We calculate the band gap and volume per atom of 13 crystals that contain calcium with r2SCAN, using GPAW, and collect the values in the table below. The formula alone fixes the mean atomic mass, so this column is not a calculated result.

| crystal | band gap (eV) | volume per atom (Å³) | mean atomic mass (u) |
|---|---|---|---|
| CaPd2As2 (P4/mmm) | 0.00 | 19.27 | 81 |
| CaAu5 (F-43m) | 0.00 | 20.06 | 171 |
| CaTiAl2O6 (P4/mmm) | 0.56 | 9.59 | 24 |
| CaMgSe2 (P4/mmm) | 1.98 | 23.61 | 56 |
| Ca4TeSe3 (Pm-3m) | 2.36 | 27.92 | 66 |
| Sr3CaSe4 (Pm-3m) | 2.65 | 29.86 | 77 |
| SrCaZrTiO6 (F-43m) | 2.95 | 12.83 | 36 |
| CaO (rock salt) | 4.24 | 13.89 | 28 |
| CaBrCl (half-Heusler) | 4.85 | 27.63 | 52 |
| SrCaC2O6 (Pmc2_1) | 5.50 | 12.35 | 25 |
| CsCaCl3 (cubic perovskite) | 6.14 | 31.68 | 56 |
| CaSO4 (Cmcm) | 6.97 | 12.75 | 23 |
| KCaF3 (cubic perovskite) | 7.10 | 17.30 | 27 |

The table shows a tendency for the mean atomic mass to increase along with the volume per atom. The tendency does not hold between CsCaCl3 and CaAu5: the volume per atom is 31.68 Å³ for CsCaCl3 and 20.06 Å³ for CaAu5, but the mean atomic mass is 56 u for CsCaCl3 and 171 u for CaAu5, so CsCaCl3 has the lower mean atomic mass. For the 5 crystals that contain oxygen, the mean volume per atom comes to 12.28 Å³. The remaining crystals average 24.67 Å³.